# Density of states near the Fermi level, elastic constant C44 and lattice parameter a for a set of crystals of the Cu3Au type that contain cadmium

The following 6 crystals of the Cu3Au type that contain cadmium were calculated with PBE in SIESTA 5.4.2, and the table gives their density of states near the Fermi level, elastic constant C44 and lattice parameter a. Mean atomic masses follow from the formula of each crystal and are not results of the calculations.

| crystal | mean atomic mass (u) | DOS within 0.2 eV of the Fermi level (states/eV per atom) | C44 (GPa) | a (Å) |
|---|---|---|---|---|
| Cd3Cu | 100 | 0.32 | 17.5 | 4.202 |
| Cd3Pd | 111 | 0.31 | 45.7 | 4.235 |
| CdPt3 | 174 | 1.01 | 75.0 | 4.042 |
| Cd3Ni | 99 | 0.43 | 45.2 | 4.129 |
| InCd3 | 113 | 0.35 | 4.6 | 4.555 |
| LiCd3 | 86 | 0.34 | 23.3 | 4.313 |

Of the crystals listed, CdPt3 has the highest elastic constant C44, at 75.0 GPa, and InCd3 the lowest, at 4.6 GPa. The elastic constant C44 and the lattice parameter a broadly move in opposite directions: a higher elastic constant C44 usually comes with a smaller lattice parameter a. The tendency does not hold for Cd3Pd compared with Cd3Cu. With a higher elastic constant C44 (45.7 GPa, against 17.5 GPa for Cd3Cu), Cd3Pd has a larger lattice parameter a, 4.235 Å against 4.202 Å.